Films with (110) faces that contain nitrogen and their ionisation energy and band gap

We use GPAW 26.7.0 with PBE to calculate the ionisation energy and band gap of 9 films with (110) faces that contain nitrogen. The table shows the results.

```json
[
  {"crystal": "ScN(110)", "crystal structure": "rock salt", "film": "9.6 Å", "ionisation energy (eV)": 3.4, "band gap (eV)": 0.490},
  {"crystal": "Sc2Al2InN5(110)", "crystal structure": "C2/m", "film": "11.7 Å", "ionisation energy (eV)": 3.5, "band gap (eV)": 0.683},
  {"crystal": "YScInN3(110)", "crystal structure": "I4mm", "film": "4.7 Å", "ionisation energy (eV)": 3.6, "band gap (eV)": 0.534},
  {"crystal": "MgHfN2(110)", "crystal structure": "I-42d", "film": "8.6 Å", "ionisation energy (eV)": 3.9, "band gap (eV)": 1.272},
  {"crystal": "AlN(110)", "crystal structure": "rock salt", "film": "10.1 Å", "ionisation energy (eV)": 4.6, "band gap (eV)": 1.038},
  {"crystal": "InAlN2(110)", "crystal structure": "I-42d", "film": "5.0 Å", "ionisation energy (eV)": 5.0, "band gap (eV)": 0.654},
  {"crystal": "NbNO(110)", "crystal structure": "I4_1md", "film": "4.2 Å", "ionisation energy (eV)": 5.5, "band gap (eV)": 1.056},
  {"crystal": "BeSiN2(110)", "crystal structure": "I-42d", "film": "7.2 Å", "ionisation energy (eV)": 6.0, "band gap (eV)": 2.304},
  {"crystal": "BN(110)", "crystal structure": "zinc blende", "film": "3.8 Å", "ionisation energy (eV)": 6.2, "band gap (eV)": 0.485}
]
```

The largest band gap we find is that of BeSiN2(110), 2.304 eV, and the smallest band gap is that of BN(110), 0.485 eV. Sorting the crystals by ionisation energy does not bring the band gap into any clear order. Averaged over the 3 crystals that contain scandium, the band gap is 0.569 eV. For the remaining crystals, the mean is 1.135 eV.